Results for crystals that contain rhenium: volume per atom and density

The table lists volume per atom and density for 7 crystals that contain rhenium, calculated with PBE in the unnamed code. The mean atomic mass needs no calculation, since the formula already fixes it.

```
crystal,volume per atom (Å³),mean atomic mass (u),density (g/cm³)
ReP2 (P6/mmm),15.17,82.7,9.05
BeCdRe (P4/nmm),15.41,102.5,11.05
ReBr2 (P4/nmm),30.73,115.3,6.23
ReBr2 (fluorite),20.77,115.3,9.22
SrRe (WC type),21.07,136.9,10.79
Re2Br (antifluorite),17.04,150.8,14.69
CsRe (P4/nmm),36.11,159.6,7.34
```

Crystals with a higher mean atomic mass mostly have a larger volume per atom as well. The tendency does not hold for Re2Br and ReBr2 (P4/nmm). The mean atomic mass of Re2Br is higher, at 150.8 u against 115.3 u, but its volume per atom is smaller: 17.04 Å³ against 30.73 Å³. The largest volume per atom in the table belongs to CsRe, at 36.11 Å³. At the other end is ReP2, with 15.17 Å³.